### Calculated values: mean nearest-neighbour distance, effective electron mass and band gap of crystals that contain zinc

Calculations with r2SCAN in VASP supplied the mean nearest-neighbour distance, effective electron mass and band gap of the 15 crystals that contain zinc shown in the table.

| crystal | structure | mean nearest-neighbour distance (Å) | electron mass (mₑ) | band gap (eV) |
|---|---|---|---|---|
| Zn2Cd3Se5 | R3m | 2.5449 | 0.1 | 1.12 |
| Zn5Te4Se | I-4 | 2.5565 | 0.1 | 1.75 |
| Zn3Be2Se4S | R3m | 2.3007 | 0.2 | 2.64 |
| Zn2CdS3 | P3m1 | 2.3607 | 0.2 | 1.94 |
| MgZn2CdSeS3 | Cm | 2.4027 | 0.2 | 2.30 |
| Sc2ZnSe4 | spinel | 2.5353 | 0.2 | 0.53 |
| Mg3Zn2Se2S3 | Cm | 2.3981 | 0.2 | 2.92 |
| Zn3Al2S6 | R3 | 2.2616 | 0.2 | 3.19 |
| Na3LiZn2S4 | Imm2 | 2.4718 | 0.3 | 2.06 |
| CaZn3O4 | R-3m | 2.1865 | 0.3 | 2.20 |
| Sc2ZnS4 | spinel | 2.4185 | 0.3 | 0.94 |
| Ba2ZnGe2O7 | P-42_1m | 1.9241 | 0.4 | 3.72 |
| RbZnCO3F | P-6m2 | 1.7272 | 0.4 | 1.68 |
| K6ZnCdH10 | I-42m | 2.1692 | 0.6 | 4.06 |
| Sr2ZnMoO6 | I4/m | 2.0681 | 1.8 | 2.52 |

The mean nearest-neighbour distance ranges from 1.7272 Å for RbZnCO3F to 2.5565 Å for Zn5Te4Se. A larger mean nearest-neighbour distance tends to go with a smaller effective electron mass, although not in every case. Take Na3LiZn2S4 and Zn3Be2Se4S. The mean nearest-neighbour distance of Na3LiZn2S4 is larger, 2.4718 Å against 2.3007 Å, but its effective electron mass, 0.3 mₑ, is larger than that of Zn3Be2Se4S, 0.2 mₑ. The results say nothing about whether all of these crystals can be produced, and some are purely hypothetical.